# Crystals of space group R-3m that contain nitrogen: density, formation energy and mean nearest-neighbour distance

For 10 crystals of space group R-3m that contain nitrogen we calculated the density, formation energy and mean nearest-neighbour distance with PET-OMAD-S+D3(BJ), using UPET, and collected the results in the table below. The mean atomic mass in the table is not a result of the calculations. It follows directly from the formula.

```
crystal,density (g/cm³),formation energy (eV/atom),mean atomic mass (u),mean nearest-neighbour distance (Å)
Sc5Al2N7,4.4,-1.97,26.91,2.15
InAlN2,6.9,-0.61,42.45,2.12
ZnGeN2,7.4,-0.06,41.51,2.06
ScInN2,6.7,-1.06,46.95,2.24
Y2ScGaN4,6.1,-1.57,43.56,2.26
ZnSnN2,8.1,0.03,53.03,2.21
Y3Sc2N5,5.6,-2.05,42.67,2.32
GaAlN2,6.0,-0.89,31.18,2.04
YScIn2N4,7.1,-1.02,52.44,2.30
ScGaIn2N4,7.4,-0.56,50.04,2.21
```

Across the table, a higher density tends to go with a higher formation energy. ScInN2 and GaAlN2 go against this tendency. ScInN2 has the higher density of the two (6.7 g/cm³ against 6.0 g/cm³), yet its formation energy (-1.06 eV/atom) is lower than that of GaAlN2 (-0.89 eV/atom). The 6 crystals that contain scandium have a mean formation energy of -1.37 eV/atom. The others have a mean of -0.38 eV/atom. The formation energy ranges from -2.05 eV/atom for Y3Sc2N5 to 0.03 eV/atom for ZnSnN2.